For 10 crystals that contain hafnium, the band gaps given below were computed with VASP at the revTPSS level. The crystal structures entering these calculations had been optimized with LDA. Unlike the other columns, the mean atomic mass is determined by the formula alone and not by the calculations.

```
crystal     structure  band gap (eV)  mean atomic mass (u)
HfTa2NbSi4       Pmm2           0.00                    93
ZrHfSiGe         Pmm2           0.00                    93
HfTiTa2Si4       Pmm2           0.00                    88
HfTiPb2O6      P4/mmm           1.67                    74
Hf3SnO8          Pmm2           3.02                    65
Hf2SiN4            Pm           2.31                    63
Hf3Si3N8           R3           2.85                    52
HfVO4          Pmc2_1           0.00                    49
HfTiO4         Pmc2_1           3.02                    48
HfSi3O8          P3m1           4.94                    33
```

For the 5 entries that contain oxygen, the mean band gap amounts to 2.53 eV, as against 1.03 eV for the rest. The data indicate an inverse tendency: where the band gap is larger, the mean atomic mass is mostly lower. A counterexample is given by Hf3SnO8 and HfVO4. With a band gap of 3.02 eV, Hf3SnO8 exceeds HfVO4 (0.00 eV) in this respect, but its mean atomic mass, 65 u, is higher than the 49 u found for HfVO4.